**Calculated density, density of states near the Fermi level and volume per atom of crystals of space group R-3m that contain ruthenium**

Calculations were carried out with CP2K at the PBEsol level for 10 crystals of space group R-3m that contain ruthenium. The density, density of states near the Fermi level and volume per atom obtained are listed below.

| crystal | density (g/cm³) | DOS within 0.2 eV of the Fermi level (states/eV per atom) | volume per atom (Å³) |
|---|---|---|---|
| NiRuGe4 | 7.6 | 0.508 | 16.462 |
| Al4NiRu | 4.7 | 0.547 | 15.911 |
| Ru3Pb2Se2 | 10.4 | 1.021 | 19.928 |
| Ru | 12.5 | 0.843 | 13.409 |
| RhRu | 12.5 | 0.976 | 13.596 |
| Cu4Ru | 9.8 | 0.669 | 12.091 |
| Al3Ru | 4.9 | 0.466 | 15.301 |
| NiRuW4 | 15.0 | 0.998 | 16.534 |
| NiRuSi4 | 5.4 | 0.340 | 14.031 |
| FeRu | 10.4 | 1.112 | 12.472 |

Where the density of states near the Fermi level is higher, the density is mostly higher too. Al4NiRu goes against this: its density of states near the Fermi level is higher than that of NiRuSi4 (0.547 states/eV per atom against 0.340 states/eV per atom), yet its density is lower (4.7 g/cm³ against 5.4 g/cm³). A further exception is observed for Ru3Pb2Se2 and Ru: the density of states near the Fermi level of Ru3Pb2Se2 is higher (1.021 states/eV per atom against 0.843 states/eV per atom), but its density is lower than that of Ru (10.4 g/cm³ against 12.5 g/cm³).